### Calculated ionisation energy and electron affinity of films that contain zinc

In the table, calculated values of the ionisation energy and electron affinity are given for 10 films that contain zinc. The calculations were performed with CP2K 2026.2 at the PBE level.

```
crystal              crystal structure                    film  ionisation energy (eV)  electron affinity (eV)
LaZnSbO(100)                    P4/nmm                   4.2 Å                   3.525                   2.966
Zn3Cd2Te3Se2(11-20)                R3m                   4.4 Å                   5.565                   3.277
ZnS(10-10)                      P6_3mc                  16.7 Å                   5.870                   4.056
CaZn2CdO4(110)                       –  9 Å, Ca at the surface                   3.903                   3.660
ZnO(001)                     rock salt                  10.8 Å                   5.236                   4.593
Zn5Te2SeS2(010)                   Imm2                   8.2 Å                   5.092                   3.607
InGaZnO4(11-20)                    R3m                   6.7 Å                   6.386                   4.870
LiZnN(110)                half-Heusler                   7.0 Å                   2.892                   2.392
ZnSiN2(11-20)                      R3m                   7.7 Å                   5.548                   4.338
NaZnSb(100)                     P4/nmm                   4.5 Å                   3.456                   3.090
```

The highest ionisation energy in the table is found for InGaZnO4(11-20) (6.386 eV), and the lowest for LiZnN(110) (2.892 eV). Where the electron affinity is larger, the ionisation energy is mostly higher too. A departure from this tendency is seen for CaZn2CdO4(110) and Zn3Cd2Te3Se2(11-20). Although the electron affinity of CaZn2CdO4(110) (3.660 eV) is larger than that of Zn3Cd2Te3Se2(11-20) (3.277 eV), its ionisation energy is lower, at 3.903 eV against 5.565 eV. An exception is likewise recorded for ZnO(001) relative to ZnS(10-10). The larger electron affinity belongs to ZnO(001), at 4.593 eV against 4.056 eV, yet an ionisation energy of 5.236 eV is obtained for ZnO(001), which is lower than the 5.870 eV of ZnS(10-10).